The table lists surface energy, work function, mean nearest-neighbour distance and band gap for 7 films that contain scandium, calculated with r2SCAN in the unnamed plane-wave code.

| crystal | crystal structure | film | surface energy (J/m²) | work function (eV) | mean nearest-neighbour distance (Å) | band gap (eV) |
|---|---|---|---|---|---|---|
| YScSb(100) | P4/nmm | 8.6 Å | 1.2 | 3.519 | 3.0522 | 0.0 |
| ScInPdPt(110) | F-43m | 6.9 Å | 1.2 | 4.192 | 2.7375 | 0.0 |
| LaScTe(100) | P4/nmm | 4.4 Å | 0.9 | 3.157 | 3.1248 | 0.0 |
| Sc4AlN5(100) | C2/m | 4.5 Å | 3.8 | 3.515 | 1.9596 | 0.0 |
| ScC(001) | rock salt | 9.3 Å | 1.5 | 4.185 | 2.3097 | 0.0 |
| MgSc(110) | CsCl type | 12.6 Å | 1.2 | 3.874 | 3.0785 | 0.0 |
| ScNbSi2(010) | Pmc2_1 | 15.6 Å | 2.0 | 3.758 | 2.5257 | 0.0 |

In most pairs of crystals, the one with the higher surface energy has the smaller mean nearest-neighbour distance. A departure from this pattern is seen for ScNbSi2(010) and ScC(001). Their surface energies are 2.0 J/m² and 1.5 J/m², so ScNbSi2(010) has the higher surface energy, but the mean nearest-neighbour distances are 2.5257 Å and 2.3097 Å, so the mean nearest-neighbour distance of ScNbSi2(010) is larger. Among these crystals, Sc4AlN5(100) has the highest surface energy, 3.8 J/m², and LaScTe(100) has the lowest, 0.9 J/m².